Listed below are 11 crystals of the Cu3Au type that contain palladium together with their lattice parameter a, bulk modulus, elastic constant C11 and Young's modulus. All values were obtained from MACE-MPA-0 calculations performed in MACE 0.3.16.

| crystal | a (Å) | bulk modulus (GPa) | C11 (GPa) | Young's modulus (GPa) |
|---|---|---|---|---|
| TiPd3 | 3.9258 | 193.7 | 296.1 | 247.9 |
| Co3Pd | 3.6501 | 188.2 | 282.4 | 257.4 |
| PdMo3 | 3.9681 | 236.9 | 277.9 | 155.3 |
| Ni3Pd | 3.6469 | 193.5 | 266.4 | 230.5 |
| VPd3 | 3.9114 | 177.3 | 261.8 | 237.5 |
| Pd3Pt | 3.9513 | 174.9 | 214.6 | 151.7 |
| AlPd3 | 3.9189 | 148.1 | 189.3 | 148.5 |
| MnPd3 | 3.9491 | 141.2 | 183.7 | 148.9 |
| Cu3Pd | 3.7245 | 142.0 | 181.6 | 148.5 |
| Fe3Pd | 3.7319 | 139.1 | 156.9 | 108.5 |
| Cd3Pd | 4.2582 | 77.5 | 95.9 | 63.3 |

The elastic constant C11 and the bulk modulus broadly increase together: where the elastic constant C11 is higher, the bulk modulus is usually higher. TiPd3 and PdMo3 run against the tendency: with an elastic constant C11 of 296.1 GPa against 277.9 GPa, TiPd3 has the higher elastic constant C11, whereas its bulk modulus, 193.7 GPa against 236.9 GPa, is lower. Of the crystals listed, PdMo3 has the highest bulk modulus (236.9 GPa) and Cd3Pd the lowest (77.5 GPa).